The following 14 crystals of four elements were calculated with LDA. The program was GPAW. The table shows their effective electron mass and mean nearest-neighbour distance. Unlike the other columns, the mean atomic mass requires no calculation. The formula determines it.

```
crystal     structure  mean atomic mass (u)  electron mass (mₑ)  mean nearest-neighbour distance (Å)
AlGa2InAs4      P-4m2                  72.6                0.03                                2.464
Li2Bi2Se3S       Imm2                  87.6                0.09                                2.737
ZnAlCuSe3          Cm                  65.5                0.10                                2.364
Ga4TeSe2S          Cm                  74.6                0.12                                2.427
ScTaSn2O6      P4/mmm                  55.9                0.23                                2.106
KNaH4N2            Pm                  11.8                0.40                                1.393
SiGeSe2S2          C2                  53.8                0.49                                2.195
Ba2ZrSi2O8       P4bm                  42.3                0.51                                1.816
GaBiSO6          P312                  45.2                0.71                                1.781
LuYV2O8         I-4m2                  41.1                1.02                                1.777
Hf2SiGeO8         I-4                  48.8                1.21                                1.783
SrCa3Zn2N4       Amm2                  39.5                1.27                                2.028
Mg2TiGeO6          R3                  26.5                1.36                                1.891
Zr2HfTiO8          P1                  44.7                2.27                                2.001
```

On the whole, the mean nearest-neighbour distance is larger where the mean atomic mass is higher. This is a tendency, not a law. Compare GaBiSO6 and SrCa3Zn2N4. The mean atomic mass of GaBiSO6 is higher, at 45.2 u against 39.5 u. Yet its mean nearest-neighbour distance is smaller: 1.781 Å against 2.028 Å. The mean nearest-neighbour distance reaches its maximum for Li2Bi2Se3S and its minimum for KNaH4N2. The two values are 2.737 Å and 1.393 Å.

Whether all of these crystals can be made is not shown by such calculations. Some of them are purely theoretical.